# Results for crystals that contain iodine: melting point and minimum direct gap

Calculations with r2SCAN in VASP 6.6.1 yield the melting point and minimum direct gap of the 6 crystals that contain iodine in the table. Melting was simulated with a machine-learned potential, and the result corrected to r2SCAN. No calculation is needed for the mean atomic mass, which follows from the formula.

```
crystal,structure,mean atomic mass (u),melting point (K),minimum direct gap (eV)
PbIF,P4/nmm,117.7,637.1,2.39
TlI,Cmcm,165.6,538.3,2.53
BaIF,P4/nmm,94.4,1000.6,4.51
RbI,CsCl type,106.2,620.0,4.38
CaI2,rutile,98.0,794.6,3.82
CsI,rock salt,129.9,749.4,4.46
```

In the table, the highest melting point belongs to BaIF (1000.6 K) and the lowest melting point to TlI (538.3 K). Where the melting point is higher, the mean atomic mass is mostly lower. A counterexample is CsI, whose melting point of 749.4 K is higher than the 620.0 K of RbI, while its mean atomic mass, 129.9 u, is higher than the 106.2 u found for RbI.